Below are 9 crystals of space group P3m1 that contain sulfur, each with its formation energy and lattice parameter a as calculated with LDA in GPAW.

| crystal | formation energy (eV/atom) | a (Å) |
|---|---|---|
| NbMoSe2S2 | -0.99 | 3.2564 |
| NbWTeS3 | -0.90 | 3.2860 |
| TiSn4SeS9 | -0.67 | 3.5856 |
| Al4TeSeS2 | -0.68 | 3.6961 |
| Zn4SeS3 | -0.84 | 3.7784 |
| Mg2Zn2TeS3 | -0.96 | 3.9460 |
| In4TeSeS2 | -0.47 | 3.9684 |
| Cd4SeS3 | -0.65 | 4.1088 |
| MgHg2SeS2 | -0.64 | 4.1319 |

Crystals with a higher formation energy mostly have a larger lattice parameter a too. TiSn4SeS9 and Mg2Zn2TeS3 go against this. TiSn4SeS9 has the higher formation energy, -0.67 eV/atom to -0.96 eV/atom, while its lattice parameter a of 3.5856 Å is smaller than the 3.9460 Å of Mg2Zn2TeS3. The lattice parameter a ranges from 3.2564 Å for NbMoSe2S2 up to 4.1319 Å for MgHg2SeS2. Calculations of this kind do not show whether all of these crystals can be made, and some of them exist only on paper.